# Mean nearest-neighbour distances computed for a set of crystals that contain hafnium

For 18 crystals that contain hafnium, the mean nearest-neighbour distances were calculated with PBEsol in GPAW and are given in the table. The mean atomic mass is not a result of the calculations but follows from the formula.

```
crystal,mean atomic mass (u),mean nearest-neighbour distance (Å)
HfV3O8 (C2/m),38,1.93
HfTi3N4 (Pm-3m),47,2.15
MgHfO3 (R3c),50,2.04
HfGeSn2O8 (Immm),51,1.98
HfSn3O8 (Immm),55,2.07
Zr2HfCo6Si6 (C2/m),59,2.35
ZrHfCd2O6 (R3),59,2.09
HfH2 (I4/mmm),60,2.03
ZrHfS4 (R-3m),66,2.53
HfO2 (P2_1/c),70,2.08
ZrHfCo4Si2Ge2 (Amm2),71,2.36
HfPbO4 (P-4m2),75,2.09
HfSnS3 (Pnma),79,2.54
Hf3CoRu2B3 (Amm2),92,2.35
Hf3TaWC5 (Imm2),96,2.24
HfP (rock salt),105,2.60
HfTa8AlC6 (P-6m2),108,2.28
ZrHfRe4 (P6_3mc),169,2.73
```

Among these crystals, the mean nearest-neighbour distance is largest for ZrHfRe4 (2.73 Å) and smallest for HfV3O8 (1.93 Å). Most crystals with a larger mean nearest-neighbour distance also show a higher mean atomic mass. HfTi3N4 and HfH2 are one exception to this tendency: HfTi3N4 has the larger mean nearest-neighbour distance (2.15 Å against 2.03 Å), yet its mean atomic mass is lower (47 u against 60 u).